The table below lists the bulk modulus, mean nearest-neighbour distance, density and minimum optical phonon frequency of 17 crystals of four elements, as calculated with PET-OMat-S in UPET.

| crystal | bulk modulus (GPa) | mean nearest-neighbour distance (Å) | density (g/cm³) | min. optical phonon at Γ (cm⁻¹) |
|---|---|---|---|---|
| HfTaNb2N4 (P4mm) | 287.49 | 2.22 | 11.2 | 65.2 |
| TiTa5C3N3 (Imm2) | 275.00 | 2.10 | 12.1 | 128.8 |
| ZrTi2V2N5 (Cm) | 246.27 | 2.04 | 6.0 | 76.2 |
| TiCoRuMo (Pmmm) | 199.46 | 2.64 | 9.0 | 81.7 |
| HfCoPtSi2 (Cmme) | 183.30 | 2.41 | 11.1 | 54.4 |
| MnFe2Ni5Ir4 (Pmmm) | 182.76 | 2.56 | 13.7 | 77.5 |
| MnCo2RuSn2 (P-3m1) | 160.60 | 2.62 | 9.6 | 127.0 |
| MnNiPd2O4 (C2/m) | 145.21 | 1.97 | 7.0 | 111.3 |
| BaFe2SnO6 (P4/mmm) | 139.91 | 2.11 | 6.2 | −144.9 |
| CaFe4HgO8 (R3m) | 123.19 | 2.02 | 5.6 | 78.3 |
| Sr2CrCuO4 (P4/mmm) | 104.74 | 2.17 | 5.3 | 115.2 |
| Cd3CoAgPd3 (P4mm) | 94.25 | 2.78 | 10.0 | 70.9 |
| Al4BSb2As3 (R3m) | 60.03 | 2.43 | 4.0 | 37.6 |
| AlAgSeS (Cc) | 56.85 | 2.38 | 4.4 | 33.3 |
| LiZnAsO4 (I-4) | 54.36 | 1.81 | 3.7 | 157.7 |
| Mg2Hg4SeS5 (P3m1) | 49.28 | 2.54 | 5.7 | 19.8 |
| Zn2AlAgTe4 (I-42m) | 41.94 | 2.68 | 5.3 | 38.5 |

As a rule, though not always, the crystals whose bulk modulus is higher are also those whose density is higher. An exception is ZrTi2V2N5: its bulk modulus is higher than that of Cd3CoAgPd3 (246.27 GPa against 94.25 GPa), yet its density is lower (6.0 g/cm³ against 10.0 g/cm³).

A negative entry in this table of phonon frequencies should be read as an imaginary frequency, and it indicates that the structure is unstable in this form.